We start from a table of 13 crystals of three elements. The columns give the net spin moment per atom, volume per atom and density, which were obtained from PBE calculations run in GPAW 26.7.0. One column is different: the mean atomic mass is simply taken from the formula of each crystal.

| crystal | net moment per atom (μB) | mean atomic mass (u) | volume per atom (Å³) | density (g/cm³) |
|---|---|---|---|---|
| FeCO3 (R-3c) | 0.8 | 23.2 | 9.928 | 3.876 |
| NiAs2O6 (P-31m) | 0.2 | 33.8 | 10.171 | 5.524 |
| NbCo6W (P-6m2) | 0.2 | 78.8 | 11.806 | 11.083 |
| Ta3AlCo8 (R3m) | 0.3 | 86.8 | 12.513 | 11.515 |
| Mn2FePt (P4/mmm) | 1.8 | 90.2 | 13.043 | 11.484 |
| Y3TiO6 (R3) | 0.1 | 41.1 | 13.539 | 5.036 |
| HfTaFe4 (P6_3mc) | 1.0 | 97.1 | 13.714 | 11.761 |
| FeCoPt2 (Pmmm) | 1.4 | 126.2 | 13.825 | 15.163 |
| Fe4BiP (P4mm) | 0.0 | 77.2 | 14.494 | 8.847 |
| CuClF (half-Heusler) | 0.3 | 39.3 | 14.928 | 4.375 |
| MnCoSb (half-Heusler) | 1.0 | 78.5 | 16.421 | 7.943 |
| MnGeSn (P4/nmm) | 0.9 | 82.1 | 18.819 | 7.244 |
| Mn2BiCl (P-6m2) | 0.0 | 88.6 | 23.721 | 6.201 |

Now compare mean atomic mass with density. On the whole, the crystals with a higher mean atomic mass are also the ones whose density is higher. Compare Mn2BiCl and NbCo6W. Mn2BiCl has the higher mean atomic mass, 88.6 u against 78.8 u. But its density, 6.201 g/cm³, is lower than the 11.083 g/cm³ of NbCo6W. Why is Mn2BiCl less dense than NbCo6W when its atoms are heavier? Its volume per atom of 23.721 Å³ is enough larger than the 11.806 Å³ of NbCo6W to outweigh the extra mass.